Densities of states near the Fermi level for a set of crystals of space group P2_1/m

Collected here are the densities of states near the Fermi level of 9 crystals of space group P2_1/m, as obtained from r2SCAN+rVV10 calculations in VASP 6.6.1. The crystal structures had been relaxed beforehand with r2SCAN. Unlike the other columns, the mean atomic mass is not calculated but follows directly from the formula.

| crystal | mean atomic mass (u) | DOS within 0.2 eV of the Fermi level (states/eV per atom) |
|---|---|---|
| RuMo3 | 97.23 | 0.9 |
| RuRe3 | 164.93 | 0.8 |
| TiIrSi2 | 74.06 | 0.5 |
| CoNiB2 | 34.81 | 0.4 |
| CuAg | 85.71 | 0.3 |
| TiPdSi2 | 52.61 | 0.3 |
| PdPtSi2 | 89.42 | 0.2 |
| SiSn2Pb | 118.18 | 0.1 |
| SiSn2C | 69.38 | 0.1 |

Within this set, the mean atomic mass and the density of states near the Fermi level do not follow each other in any clear way. Taken on their own, the 5 crystals that contain silicon give a mean density of states near the Fermi level of 0.2 states/eV per atom, against 0.6 states/eV per atom for the rest.